Calculated values of effective hole mass and longitudinal speed of sound are given for 9 crystals of space group Pmn2_1. All calculations were carried out in VASP 6.6.1 at the PBEsol level.

| crystal | hole mass (mₑ) | longitudinal speed of sound (km/s) |
|---|---|---|
| In2SeS | 0.28 | 3.20 |
| Ga2AsBr | 0.82 | 3.03 |
| Cd2TeSe | 0.12 | 3.37 |
| GaAlN2 | 0.61 | 8.56 |
| RbNaLi2O2 | 1.80 | 4.16 |
| AlInS2 | 0.48 | 3.93 |
| GaAlAs2 | 0.16 | 5.26 |
| Ga2AsP | 0.17 | 5.44 |
| AlGa2SbAs2 | 0.09 | 4.78 |

Of all entries, RbNaLi2O2 has the largest effective hole mass, at 1.80 mₑ, and AlGa2SbAs2 the smallest, at 0.09 mₑ. From these values, no systematic dependence of the effective hole mass on the longitudinal speed of sound can be identified.